## Computed mean nearest-neighbour distance, basal-plane phonon-limited resistivity at 300 K and electron mean free path at 300 K of crystals that contain tantalum

This table holds mean nearest-neighbour distance, basal-plane phonon-limited resistivity at 300 K and electron mean free path at 300 K of 9 crystals that contain tantalum. None of it is measured. I calculated everything with r2SCAN in the unnamed code.

```
crystal            mean nearest-neighbour distance (Å)  basal-plane phonon-limited resistivity at 300 K (μΩ cm)  electron mean free path at 300 K (nm)
TaNi2Si2 (I4/mmm)                                 2.34                                                       29                                   5.88
TaNi3 (P6_3/mmc)                                  2.50                                                       34                                   6.71
TaNi (P4/nmm)                                     2.57                                                       13                                   7.80
TaPt (P4/nmm)                                     2.69                                                       12                                   9.28
TaPd (P4/nmm)                                     2.69                                                       12                                   9.17
TaPd3 (P6_3/mmc)                                  2.73                                                       21                                   9.84
TaIr3 (P6_3/mmc)                                  2.74                                                       11                                  17.16
TaPt (P4/mmm)                                     2.80                                                       10                                  10.14
TaAu (P4/mmm)                                     2.89                                                       11                                   7.32
```

- The mean nearest-neighbour distance ranges from 2.34 Å for TaNi2Si2 to 2.89 Å for TaAu.
- Where the mean nearest-neighbour distance is larger, the basal-plane phonon-limited resistivity at 300 K is mostly lower.
- Compare TaPd3 and TaPt (P4/nmm). The mean nearest-neighbour distance of TaPd3 is larger (2.73 Å against 2.69 Å), but its basal-plane phonon-limited resistivity at 300 K, 21 μΩ cm, is higher than that of TaPt (P4/nmm), 12 μΩ cm.
- Compare TaPd3 and TaIr3: mean nearest-neighbour distance 2.73 Å and 2.74 Å, nearly equal. Basal-plane phonon-limited resistivity at 300 K 21 μΩ cm and 11 μΩ cm, clearly apart.